Sheets that contain selenium with their calculated energy above the bulk and electron affinity

The energy above the bulk and electron affinity of 9 sheets that contain selenium are collected here. Each value is the result of a calculation with rev-vdW-DF2 in CP2K 2026.2.

```
crystal            form  energy above the bulk (J/m²)  electron affinity (eV)
GeSn2Se6       2 layers                          0.33                     5.8
ZrHf3Se8   single layer                          0.35                     5.3
ZrSeS          3 layers                          0.35                     5.4
PbBi2Se4   single layer                          0.36                     5.3
HfTiSe2S2  single layer                          0.36                     5.7
WSe2           3 layers                          0.38                     3.9
WSeS           3 layers                          0.39                     4.0
WTeSe          4 layers                          0.39                     3.4
W2SeS3         2 layers                          0.44                     3.7
```

There is a broad trend in the table. A larger electron affinity tends to go with a lower energy above the bulk, though not in every case. HfTiSe2S2 and ZrHf3Se8 go against this. Although HfTiSe2S2 has the larger electron affinity of the two (5.7 eV and 5.3 eV), its energy above the bulk of 0.36 J/m² is higher than the 0.35 J/m² of ZrHf3Se8.

The 4 crystals that contain tungsten have a mean energy above the bulk of 0.40 J/m². For the others, the mean is 0.35 J/m². The energy above the bulk ranges from 0.33 J/m² for GeSn2Se6 to 0.44 J/m² for W2SeS3.